**Calculated mean nearest-neighbour distance and lattice parameter c for crystals of the NiAs type**

The table below lists the mean nearest-neighbour distance and lattice parameter c of 9 crystals of the NiAs type, which I calculated with PET-MAD-S 1.6 in UPET.

| crystal | mean nearest-neighbour distance (Å) | c (Å) |
|---|---|---|
| CuBi | 2.708 | 5.181 |
| AlSn | 2.849 | 5.606 |
| CrP | 2.312 | 5.984 |
| InGe | 2.889 | 6.391 |
| AlSb | 2.861 | 6.398 |
| TiSe | 2.603 | 6.721 |
| ScTe | 2.953 | 6.849 |
| YTe | 3.104 | 7.554 |
| LaTe | 3.277 | 7.988 |

- Sorting the table by mean nearest-neighbour distance puts most crystals in a similar order by lattice parameter c, so a larger mean nearest-neighbour distance usually means a larger lattice parameter c.
- One exception is CuBi: its mean nearest-neighbour distance is larger than that of CrP (2.708 Å against 2.312 Å), yet its lattice parameter c is smaller (5.181 Å against 5.984 Å).
- The mean nearest-neighbour distance ranges from 2.312 Å for CrP to 3.277 Å for LaTe.
- Along the series ScTe 2.953 Å, YTe 3.104 Å, LaTe 3.277 Å, only one element changes, moving down its group, and the mean nearest-neighbour distance rises at every step.